## Maximum gap near the Fermi level and maximum atomic spin moment in a set of point defects in crystals that contain chlorine

Below are the maximum gap near the Fermi level and maximum atomic spin moment of 14 point defects in crystals that contain chlorine. We calculated them with PBE, using CP2K 2026.2. Structural relaxation was done first, with PBEsol, not with the method used for the values here.

| crystal | crystal structure | defect | max. gap near the Fermi level (eV) | max. spin moment of an atom (μB) |
|---|---|---|---|---|
| LiCl | Immm | S-doped, +1.5% biaxial strain in the (110) plane, cell of 54 atoms | 4.945 | 0.85 |
| KCl | rock salt | S-doped, cell of 32 atoms | 4.126 | 0.93 |
| Cs2BrCl | P4/mmm | Br vacancy, +1.2% biaxial strain in the (001) plane, cell of 31 atoms | 3.846 | 0.14 |
| Li6MgCl8 | Fm-3m | Cl vacancy (6-fold site), cell of 29 atoms | 3.829 | 0.23 |
| Cs2LiInCl6 | Fm-3m | 16.7% O | 2.896 | 0.83 |
| Sr2H2BrCl | P4mm | H vacancy, cell of 23 atoms | 2.775 | 0.31 |
| AlGaCl6 | – | Pb-doped, sheet, cell of 32 atoms | 2.612 | 0.21 |
| Ba2CuClO2 | R-3m | Cu vacancy, cell of 23 atoms | 2.595 | 0.14 |
| CsNiCl3 | P6_3/mmc | 25% Cu | 2.371 | 1.46 |
| Cs2PdCl4 | P4/mmm | Pd vacancy, cell of 27 atoms | 2.248 | 0.00 |
| Sr2CN2Cl2 | C2/m | 12.5% S | 2.121 | 0.38 |
| ZrHfN2Cl2 | – | Te-doped, sheet, cell of 24 atoms | 1.173 | 0.74 |
| Cr3AlCl4O4 | – | O vacancy (next to 4 Cr), sheet, cell of 23 atoms | 0.742 | 3.10 |
| Rb2PtCl6 | Fm-3m | 16.7% Se | 0.419 | 0.88 |

Do not look for a pattern between maximum atomic spin moment and maximum gap near the Fermi level here. The table shows none. Of all the crystals here, S-doped LiCl has the largest maximum gap near the Fermi level: 4.945 eV. At the other end sits Rb2PtCl6 with 16.7% Se, with 0.419 eV. Take the averages. The 3 crystals that contain lithium come to 3.890 eV in maximum gap near the Fermi level, and the rest to 2.275 eV.